Computed effective electron mass and band gap for crystals of space group P3m1

This table gives the effective electron mass and band gap of 7 crystals of space group P3m1. All values were calculated with WC using ABINIT. Prior to these calculations, the crystal structures were relaxed with PBEsol.

```json
[
  {"crystal": "RbKGeF6", "electron mass (mₑ)": 0.7, "band gap (eV)": 6.07},
  {"crystal": "LuYO3", "electron mass (mₑ)": 0.8, "band gap (eV)": 4.18},
  {"crystal": "YAlO3", "electron mass (mₑ)": 0.4, "band gap (eV)": 2.86},
  {"crystal": "ScGa2InO6", "electron mass (mₑ)": 0.2, "band gap (eV)": 1.93},
  {"crystal": "Al4AsP3", "electron mass (mₑ)": 0.3, "band gap (eV)": 1.56},
  {"crystal": "Al3Sb2As", "electron mass (mₑ)": 0.1, "band gap (eV)": 0.36},
  {"crystal": "AlBP2", "electron mass (mₑ)": 0.3, "band gap (eV)": 0.30}
]
```

There is a general tendency for the effective electron mass to be larger when the band gap is larger. This does not hold for ScGa2InO6 and AlBP2. Although the band gap of ScGa2InO6 is larger (1.93 eV compared with 0.30 eV), its effective electron mass of 0.2 mₑ is smaller than the 0.3 mₑ of AlBP2. LuYO3 has the largest effective electron mass in the table, at 0.8 mₑ, while the smallest effective electron mass, 0.1 mₑ, belongs to Al3Sb2As.